### Calculated maximum shift of a host atom, defect formation energy and outward shift of the neighbours of titanium vacancies

For 7 titanium vacancies, the maximum shift of a host atom, defect formation energy and outward shift of the neighbours given here were obtained from MACE-MPA-0 calculations carried out with MACE.

| crystal | crystal structure | defect | max. shift of a host atom (Å) | defect formation energy (eV) | mean outward shift of neighbours (Å) |
|---|---|---|---|---|---|
| La4Ti5Te3O24 | P1 | Ti vacancy (site 1 of 5), cell of 35 atoms | 0.588 | 9.9 | 0.24 |
| ZrTi3O8 | P2 | Ti vacancy (site 1 of 3), cell of 23 atoms | 0.379 | 14.7 | 0.16 |
| TiSiC2 | P3m1 | Ti vacancy (site 3 of 3), cell of 35 atoms | 0.278 | 5.9 | 0.21 |
| BaTiO3 | cubic perovskite | Ti vacancy, cell of 34 atoms | 0.217 | 12.9 | 0.21 |
| HfTi2N3 | P-3m1 | Ti vacancy, cell of 23 atoms | 0.103 | 3.2 | 0.07 |
| TiMoN2 | P6_3/mmc | Ti vacancy, cell of 31 atoms | 0.087 | 2.8 | 0.06 |
| Ti4C3N | Pm-3m | Ti vacancy (next to 4 C and 2 N), cell of 31 atoms | 0.077 | 6.7 | 0.07 |

The maximum shift of a host atom and the outward shift of the neighbours tend to rise together: where the maximum shift of a host atom is larger, the outward shift of the neighbours is mostly larger too. The tendency does not hold for every pair. The Ti vacancy in ZrTi3O8 has the larger maximum shift of a host atom (0.379 Å against 0.217 Å for the Ti vacancy in BaTiO3), yet its outward shift of the neighbours of 0.16 Å is smaller than that of the Ti vacancy in BaTiO3, at 0.21 Å. For the 3 crystals that contain nitrogen, the mean outward shift of the neighbours comes to 0.07 Å, and for the others to 0.20 Å. Among the entries, the Ti vacancy in La4Ti5Te3O24 has the largest outward shift of the neighbours at 0.24 Å, while the Ti vacancy in TiMoN2 has the smallest, at 0.06 Å. Defect energies are for neutral defects, with the atoms added or removed exchanged with the pure elements.